## Distance to the site's neighbours and change in volume per atom for a set of bismuth-doped crystals

For 9 bismuth-doped crystals, the distance to the site's neighbours and change in volume per atom below were calculated with PBE+D3(BJ) in Quantum ESPRESSO.

| crystal | crystal structure | defect | mean distance to neighbours (Å) | change in volume (%) |
|---|---|---|---|---|
| BaSnF4 | P4/nmm | Bi-doped, cell of 24 atoms | 2.3337 | -2.7 |
| CdH2O2 | P-3m1 | Bi-doped, cell of 45 atoms | 2.3914 | 3.4 |
| BeGeS3 | R3m | Bi-doped, cell of 35 atoms | 2.6653 | 2.3 |
| Sb2S3 | Pnma | Bi-doped, cell of 40 atoms | 2.7096 | 0.3 |
| Ga2TeSe | P-6m2 | Bi-doped, cell of 32 atoms | 2.7433 | -0.3 |
| SbSI | Pnma | Bi-doped, cell of 24 atoms | 2.7452 | 0.5 |
| Se | P3_121 | Bi-doped, cell of 27 atoms | 2.7522 | 0.6 |
| Sb2Te2S | P1 | Bi-doped, cell of 30 atoms | 2.7832 | 0.7 |
| Sb2TeSe2 | R3m | Bi-doped, +3% biaxial strain in the (0001) plane, cell of 35 atoms | 3.0477 | -0.6 |

The change in volume per atom ranges from -2.7 % for Bi-doped BaSnF4 to 3.4 % for Bi-doped CdH2O2. Across this table, distance to the site's neighbours and change in volume per atom vary without a clear connection.